**Calculated Debye temperature, density, minimum optical phonon frequency and bulk modulus of crystals of space group P2/m that contain manganese**

The table covers 10 crystals of space group P2/m that contain manganese. Its columns give the Debye temperature, density, minimum optical phonon frequency and bulk modulus, as calculated with MACE-MPA-0 in MACE 0.3.16.

```json
[
  {"crystal": "MnFePd3Pt3", "elastic Debye temperature (K)": 321.61, "density (g/cm³)": 14.0, "min. optical phonon at Γ (cm⁻¹)": 64, "bulk modulus (GPa)": 194},
  {"crystal": "Ta2VMn", "elastic Debye temperature (K)": 336.49, "density (g/cm³)": 12.7, "min. optical phonon at Γ (cm⁻¹)": 102, "bulk modulus (GPa)": 220},
  {"crystal": "MnCoSn2", "elastic Debye temperature (K)": 338.26, "density (g/cm³)": 8.1, "min. optical phonon at Γ (cm⁻¹)": 57, "bulk modulus (GPa)": 89},
  {"crystal": "MnFeCo3Pd3", "elastic Debye temperature (K)": 391.03, "density (g/cm³)": 9.5, "min. optical phonon at Γ (cm⁻¹)": 73, "bulk modulus (GPa)": 164},
  {"crystal": "MnFeNi3Pd3", "elastic Debye temperature (K)": 395.44, "density (g/cm³)": 9.5, "min. optical phonon at Γ (cm⁻¹)": 97, "bulk modulus (GPa)": 167},
  {"crystal": "MnFe2Ni", "elastic Debye temperature (K)": 440.10, "density (g/cm³)": 8.2, "min. optical phonon at Γ (cm⁻¹)": 117, "bulk modulus (GPa)": 129},
  {"crystal": "MnFe3", "elastic Debye temperature (K)": 462.31, "density (g/cm³)": 8.1, "min. optical phonon at Γ (cm⁻¹)": 114, "bulk modulus (GPa)": 117},
  {"crystal": "MnFe2Ni3", "elastic Debye temperature (K)": 472.97, "density (g/cm³)": 8.2, "min. optical phonon at Γ (cm⁻¹)": 115, "bulk modulus (GPa)": 158},
  {"crystal": "MnFeCoNi", "elastic Debye temperature (K)": 485.70, "density (g/cm³)": 8.5, "min. optical phonon at Γ (cm⁻¹)": 112, "bulk modulus (GPa)": 147},
  {"crystal": "MnRhP4", "elastic Debye temperature (K)": 605.92, "density (g/cm³)": 5.6, "min. optical phonon at Γ (cm⁻¹)": 168, "bulk modulus (GPa)": 173}
]
```

The minimum optical phonon frequency ranges from 57 cm⁻¹ for MnCoSn2 to 168 cm⁻¹ for MnRhP4. Crystals with a higher Debye temperature mostly have a higher minimum optical phonon frequency as well. Compare MnFeCoNi and MnFe2Ni. The Debye temperature is 485.70 K for MnFeCoNi and 440.10 K for MnFe2Ni. The minimum optical phonon frequency is 112 cm⁻¹ for MnFeCoNi and 117 cm⁻¹ for MnFe2Ni. So MnFeCoNi has the higher Debye temperature but the lower minimum optical phonon frequency. The Debye temperature of Ta2VMn and MnCoSn2 is nearly the same (336.49 K and 338.26 K). Their minimum optical phonon frequency values, 102 cm⁻¹ and 57 cm⁻¹, are clearly apart.